Tabulated are calculated density and degree of spin polarisation near the Fermi level (PBEsol, the unnamed code) for 11 crystals of space group R3m.

| crystal | density (g/cm³) | degree of spin polarisation (%) |
|---|---|---|
| NiCu3Pt | 12.2 | 43 |
| Co2RhRu2 | 11.4 | 4 |
| Co2Cu4Pt | 11.3 | 57 |
| CoRu3Mo3 | 11.1 | 12 |
| Hf2VMo2N5 | 10.8 | 14 |
| CoCuAgSn | 9.7 | 61 |
| FeCo3Ni3 | 9.2 | 63 |
| HfVN2 | 8.5 | 46 |
| Li4In2CoAu | 6.9 | 19 |
| MnCd4Te4Se | 5.7 | 61 |
| Ti3CN | 5.0 | 0 |

FeCo3Ni3 has the highest degree of spin polarisation near the Fermi level (63 %), Ti3CN the lowest (0 %). Density and degree of spin polarisation near the Fermi level show no clear relation in this table. Despite similar densities, 11.4 g/cm³ and 11.3 g/cm³, the degree of spin polarisation near the Fermi level of Co2RhRu2 (4 %) differs clearly from that of Co2Cu4Pt (57 %). Crystals that contain copper (3 in total) average 54 % in degree of spin polarisation near the Fermi level, the others 27 %.

Whether every one of these crystals can be made is not shown by these calculations. Some exist only on paper.